I calculated the density and volume per atom of 11 crystals of space group I4/mcm with r2SCAN in the unnamed code, and the table below lists the results. I did not calculate the mean atomic mass. It comes from the chemical formula alone.

```
crystal  density (g/cm³)  mean atomic mass (u)  volume per atom (Å³)
TaSb2             10.645                141.49                 22.07
Ta2C              16.011                124.64                 12.93
Ta2B              15.186                124.24                 13.58
CuSn2              7.997                100.32                 20.83
MgRuSn4            7.673                100.04                 21.65
AgSi2              5.322                 54.68                 17.06
Al5Ir              5.456                 54.52                 16.59
V5SiB2             5.709                 38.05                 11.07
Al5Cu              3.409                 33.08                 16.11
Al5Ni              3.462                 32.27                 15.48
LiSi2              2.493                 21.04                 14.01
```

I see the mean atomic mass and the density rising together in most cases: a crystal with a higher mean atomic mass usually has a higher density. Compare AgSi2 with V5SiB2: the first has the higher mean atomic mass (54.68 u against 38.05 u) and still the lower density (5.322 g/cm³ against 5.709 g/cm³).

AgSi2 has the heavier atoms of the two and is still less dense than V5SiB2. The reason is that its atoms take up more room: 17.06 Å³ per atom against 11.07 Å³. The 3 crystals that contain tantalum have a mean density of 13.947 g/cm³, the others one of 5.190 g/cm³.